## Calculated minimum direct gap and formation energy of crystals that contain sulfur

This table brings together 13 crystals that contain sulfur and reports their minimum direct gap and formation energy, which we compute with PBE in VASP.

| crystal | minimum direct gap (eV) | formation energy (eV/atom) |
|---|---|---|
| Zn6TeSe2S3 (P3m1) | 0.2 | -0.67 |
| Na2Nb2S3O3 (R3) | 1.3 | -1.58 |
| Cd3HgSe2S2 (Pmm2) | 0.3 | -0.50 |
| CuBS2 (R3m) | 0.2 | -0.11 |
| HfTiPb2S6 (Pmm2) | 1.1 | -0.95 |
| CaAl4PbS8 (P422) | 3.3 | -1.17 |
| ScInS3 (Cm) | 1.1 | -1.15 |
| HfSO5 (Pnma) | 4.2 | -2.30 |
| NaLiAl2S4 (P3m1) | 0.3 | -1.05 |
| Li2TiCu2S4 (I-42m) | 1.5 | -0.92 |
| ZnPb4Se4S (I4mm) | 0.8 | -0.49 |
| Cs2Zn3SN2 (P6/mmm) | 0.3 | -0.12 |
| Ge3SnSe2S2 (Imm2) | 0.5 | -0.24 |

CuBS2 has the highest formation energy in the table, -0.11 eV/atom, and HfSO5 the lowest, -2.30 eV/atom. As a rule, the crystals with the larger minimum direct gap show the lower formation energy.

Compare ZnPb4Se4S with NaLiAl2S4: the minimum direct gap of ZnPb4Se4S, 0.8 eV, exceeds that of NaLiAl2S4, 0.3 eV, yet the formation energy of ZnPb4Se4S, -0.49 eV/atom, is higher than the -1.05 eV/atom of NaLiAl2S4. The comparison of Ge3SnSe2S2 with Zn6TeSe2S3 gives a further counterexample. Here Ge3SnSe2S2 has the larger minimum direct gap (0.5 eV against 0.2 eV), and its formation energy nonetheless is higher (-0.24 eV/atom against -0.67 eV/atom).